# Results for crystals of space group Cm that contain oxygen: mean nearest-neighbour distance, bulk modulus and longitudinal speed of sound

You'll find 10 crystals of space group Cm that contain oxygen listed below together with their mean nearest-neighbour distance, bulk modulus and longitudinal speed of sound, each calculated with PBE using VASP.

| crystal | mean nearest-neighbour distance (Å) | bulk modulus (GPa) | longitudinal speed of sound (km/s) |
|---|---|---|---|
| MgBe3O4 | 1.69 | 170.50 | 9.9 |
| MgBeO2 | 1.75 | 146.34 | 8.9 |
| Sc2TiSiO7 | 1.79 | 141.13 | 8.1 |
| AlGa2InO6 | 1.90 | 135.54 | 6.0 |
| MgZn5O6 | 2.00 | 126.78 | 6.0 |
| MgGeO3 | 1.85 | 107.47 | 6.5 |
| ZrTiPb2O6 | 2.03 | 100.99 | 4.3 |
| La4S5O | 2.68 | 62.44 | 4.5 |
| NaZrTiBiO6 | 1.98 | 46.27 | 4.1 |
| CsRbNa2H4O4 | 1.51 | 9.95 | 2.5 |

MgBe3O4 has the highest bulk modulus in the table, at 170.50 GPa, and CsRbNa2H4O4 the lowest, at 9.95 GPa. If you compare two crystals, the one with the higher bulk modulus usually has the higher longitudinal speed of sound as well.

There are exceptions, such as AlGa2InO6 compared with MgGeO3. The bulk modulus is higher for AlGa2InO6, at 135.54 GPa rather than 107.47 GPa, and yet the longitudinal speed of sound is lower, at 6.0 km/s rather than 6.5 km/s. The 4 crystals that contain magnesium have a mean bulk modulus of 137.77 GPa, compared with 82.72 GPa for the rest.

It is worth keeping in mind that some of these crystals exist only on paper, and calculations of this sort don't reveal which can be made.